### Computed effective electron mass and density for crystals that contain tungsten

We calculated the effective electron mass and density of 14 crystals that contain tungsten with rev-vdW-DF2, using VASP, and list them in the following table.

| crystal | structure | electron mass (mₑ) | density (g/cm³) |
|---|---|---|---|
| WMoO6 | Pmc2_1 | 0.798 | 6.13 |
| WMo2O6 | P3m1 | 0.647 | 7.61 |
| CrWSe4 | P-6m2 | 1.420 | 7.74 |
| WMoSe4 | P-3m1 | 0.574 | 8.02 |
| WMoTe3S | Imm2 | 0.592 | 8.14 |
| WMoTe2Se2 | Cm | 0.514 | 8.32 |
| W2Mo2Te7S | Cm | 0.581 | 8.37 |
| WSeS | P6_3mc | 0.500 | 8.50 |
| WMoTe4 | P-6m2 | 0.459 | 8.61 |
| W3MoTe6Se2 | Pmm2 | 0.535 | 8.95 |
| NbReW2Te8 | Pmm2 | 2.070 | 9.01 |
| W3Te4Se2 | P3m1 | 0.454 | 9.18 |
| W2Te3Se | Pmm2 | 0.485 | 9.44 |
| WTe2 | R3m | 0.450 | 9.46 |

WMoO6 sits at the bottom of the density range with 6.13 g/cm³, and WTe2 at the top with 9.46 g/cm³. In most cases, the larger the effective electron mass, the lower the density. Exceptions exist. One is NbReW2Te8, whose effective electron mass of 2.070 mₑ is larger than the 0.574 mₑ of WMoSe4, while its density of 9.01 g/cm³ is higher than the 8.02 g/cm³ of WMoSe4. Grouping the crystals by whether they contain tellurium gives a mean density of 8.83 g/cm³ for the 9 that do and 7.60 g/cm³ for the others.